The table covers 13 crystals of space group R-3c. Its columns give the transverse speed of sound, band gap, elastic constant C44 and shear modulus. Every value comes from a calculation with PBEsol in VASP.

```
crystal    transverse speed of sound (km/s)  band gap (eV)  C44 (GPa)  shear modulus (GPa)
AlH3                                   5.53           2.39       57.8                   48
SeO3                                   4.79           0.75      190.3                  124
TeO3                                   4.01           1.31      164.0                  100
AlInO3                                 3.47           2.09       93.0                   76
Sr3LiAsO6                              3.41           2.97       47.5                   60
LuBO3                                  3.09           4.96       69.3                   66
ZnCS3                                  2.81           0.46       19.2                   27
ZnGeO3                                 2.55           1.29       27.6                   37
LuBS3                                  2.48           2.07       31.5                   28
ZrHgS3                                 2.14           0.61       27.5                   27
Ga2Se3                                 1.80           0.00       11.2                   19
In2Se3                                 1.69           0.00       12.7                   17
CdSe3C                                 1.66           0.23       12.0                   15
```

Where the band gap is larger, the elastic constant C44 is mostly higher too. Sr3LiAsO6 is an exception. Its band gap is larger than that of SeO3, 2.97 eV against 0.75 eV. Yet its elastic constant C44 is lower, 47.5 GPa against 190.3 GPa. The crystals that contain selenium number 4. They have a mean band gap of 0.24 eV. For the rest it is 2.02 eV. With 1.31 eV and 1.29 eV, the band gap of TeO3 and ZnGeO3 is nearly the same. The elastic constant C44 of TeO3 is 164.0 GPa, that of ZnGeO3 is 27.6 GPa.